## Formation energy, volume per atom and net spin moment per atom across crystals that contain manganese

Table entries give the formation energy, volume per atom and net spin moment per atom for 19 crystals that contain manganese. These values come from PBEsol calculations carried out in VASP 6.6.1.

```
crystal        structure  formation energy (eV/atom)  volume per atom (Å³)  net moment per atom (μB)
Mn2AuSi           P4/mmm                      −0.139                  12.9                      0.00
MnNi2Pd             Pmmm                      −0.035                  11.9                      0.00
Mn4HgPb            P-6m2                       0.504                  16.3                      0.03
VMnInB2             C2/m                      −0.315                  10.7                      0.08
MnCoC2O6             R-3                      −1.312                   9.5                      0.20
MnGa2PbO6          P-6m2                      −1.274                  12.1                      0.39
Sr3Mn2O7          I4/mmm                      −2.486                  11.9                      0.50
YMnSi             P4/nmm                      −0.622                  17.7                      0.61
Mn3InAuO8             Cm                      −1.430                  11.0                      0.69
CsKMnF4             I4mm                      −2.579                  18.0                      0.71
Mn6GaInC2           R-3m                      −0.115                  11.1                      0.83
Mn2BiSbSe4I2          Cm                      −0.398                  26.1                      1.00
MnAg3         Cu3Au type                       0.236                  16.3                      1.06
Mn2Fe2Ni11Pd        Amm2                      −0.081                  11.0                      1.20
MgMnO2              R-3m                      −2.004                  10.1                      1.25
MnFe2Co4Ni5         Pmmm                      −0.024                  10.6                      1.35
MnFe3Ni2Pt2         Amm2                      −0.084                  12.4                      1.70
MnFe2Ni2Pd            Cm                       0.008                  11.9                      1.70
Mn3NCl3            Pm-3m                      −0.260                  16.1                      1.99
```

There is no discernible relation between the formation energy and the net spin moment per atom in these data. The formation energy ranges from −2.579 eV/atom for CsKMnF4 to 0.504 eV/atom for Mn4HgPb.